We calculated the formation energy and volume per atom of 9 crystals of space group Imma with WC in SIESTA. The results are collected in the table. Only the chemical formula is needed for the mean atomic mass, so it is not a result of the calculations. These calculations do not show whether all of these crystals can be made, and some exist only on paper.

```
crystal,mean atomic mass (u),formation energy (eV/atom),volume per atom (Å³)
ZrNbN2,53.04,-1.778,11.3
TiMoN,52.61,-1.098,11.9
MgCuAg,65.24,-0.097,16.4
ZnCdGeO4,44.92,-1.417,11.8
ZnCdSiO4,38.55,-1.786,11.0
MoSnS4,57.15,-0.528,22.4
K2Li2TeS,41.96,-1.229,25.7
TiNbN2,42.20,-1.781,10.1
HfNbN2,74.85,-1.778,11.1
```

K2Li2TeS shows the largest volume per atom in the table, 25.7 Å³, while TiNbN2 shows the smallest, 10.1 Å³. Crystals with a larger volume per atom mostly have a higher formation energy as well.

K2Li2TeS and MgCuAg run against this tendency. The volume per atom is 25.7 Å³ for K2Li2TeS and 16.4 Å³ for MgCuAg, but the formation energy of K2Li2TeS, -1.229 eV/atom, is lower than that of MgCuAg, -0.097 eV/atom. The series TiNbN2 10.1 Å³, ZrNbN2 11.3 Å³, HfNbN2 11.1 Å³ differs in one element only, taken down its group, but the volume per atom shows no consistent direction.